Calculated values of Fermi velocity and density of states near the Fermi level for 7 crystals that contain silver are collected in the table. The calculations used r2SCAN in GPAW. The mean atomic mass is not a calculated result. It follows directly from the formula.

```
crystal    structure  mean Fermi velocity (×10⁵ m/s)  DOS within 0.2 eV of the Fermi level (states/eV per atom)  mean atomic mass (u)
VAg3      Cu3Au type                             3.8                                                       0.52                  93.6
Ag2HgSn        F-43m                            10.0                                                       0.40                 133.8
AgRu            R-3m                             3.7                                                       1.31                 104.5
InNiAgAu       F-43m                             8.8                                                       0.42                 119.6
LiAg3         I4/mmm                            11.3                                                       0.28                  82.6
LiAlAg2       P4/mmm                            12.9                                                       0.24                  62.4
NbCoAgRh        Pmmm                             4.0                                                       0.24                  90.7
```

A rough rule holds in this set. A higher Fermi velocity tends to come with a lower density of states near the Fermi level. Treat it as a tendency only. The trend does not hold for every pair. Compare Ag2HgSn with NbCoAgRh. The Fermi velocity of Ag2HgSn is 10.0 ×10⁵ m/s, that of NbCoAgRh is 4.0 ×10⁵ m/s. But the density of states near the Fermi level of Ag2HgSn is higher, at 0.40 states/eV per atom against 0.24 states/eV per atom.